The table lists formation energy and band gap for 10 crystals that contain sodium. All values were calculated with PBEsol in SIESTA.

```
crystal,formation energy (eV/atom),band gap (eV)
NaCdP (P6_3mc),-0.2374,0.239
NaFeO2 (R-3m),-1.5057,0.000
NaSb3O9 (P6/mmm),-1.0264,0.000
KNaI2O8 (R-3m),-0.4828,2.335
Na4ScNbN4 (P2/m),-0.8103,0.000
NaAuBr2 (R-3m),-0.8194,0.858
Na2Mg2TeC (Pmm2),0.0920,0.000
Na2LiBi3S6 (P2/m),-0.8179,0.000
NaZnSb (P4/nmm),-0.2686,0.000
NaSnP (P6_3mc),-0.3126,0.513
```

Compare the two ends. Na2Mg2TeC shows the highest formation energy, 0.0920 eV/atom. NaFeO2 shows the lowest formation energy, -1.5057 eV/atom. No clear link between formation energy and band gap appears here. Of the crystals listed, 3 contain oxygen. On average their formation energy is -1.0050 eV/atom, against -0.4535 eV/atom for the rest.